Table of effective electron mass, mean nearest-neighbour distance, elastic constant C44 and Debye temperature for crystals of three elements

The table below lists the effective electron mass, mean nearest-neighbour distance, elastic constant C44 and Debye temperature of 9 crystals of three elements, calculated with PBEsol in VASP 6.6.1.

| crystal | structure | electron mass (mₑ) | mean nearest-neighbour distance (Å) | C44 (GPa) | elastic Debye temperature (K) |
|---|---|---|---|---|---|
| HfGeO4 | I4_1/a | 0.7 | 1.84 | 80.82 | 524 |
| CsCdP | P4/nmm | 0.3 | 2.97 | 12.74 | 188 |
| ZnCd2S3 | P3m1 | 0.1 | 2.42 | 17.70 | 248 |
| CaMg2As2 | P-3m1 | 0.4 | 2.72 | 42.13 | 384 |
| Lu2Hf2O7 | Fd-3m | 0.5 | 2.10 | 94.04 | 460 |
| Tl2TeS4 | I4/m | 0.3 | 2.59 | 3.91 | 145 |
| K2MgH4 | I4/mmm | 0.4 | 2.22 | 14.87 | 443 |
| BeHgS2 | P-4m2 | 0.2 | 2.24 | 40.86 | 286 |
| Be4CdTe5 | I-4m2 | 0.4 | 2.48 | 37.37 | 276 |

In general, the higher the Debye temperature, the higher the elastic constant C44, although the trend is not strict. The trend does not hold for every pair. K2MgH4 has the higher Debye temperature (443 K against 286 K), yet its elastic constant C44 is lower than that of BeHgS2 (14.87 GPa against 40.86 GPa).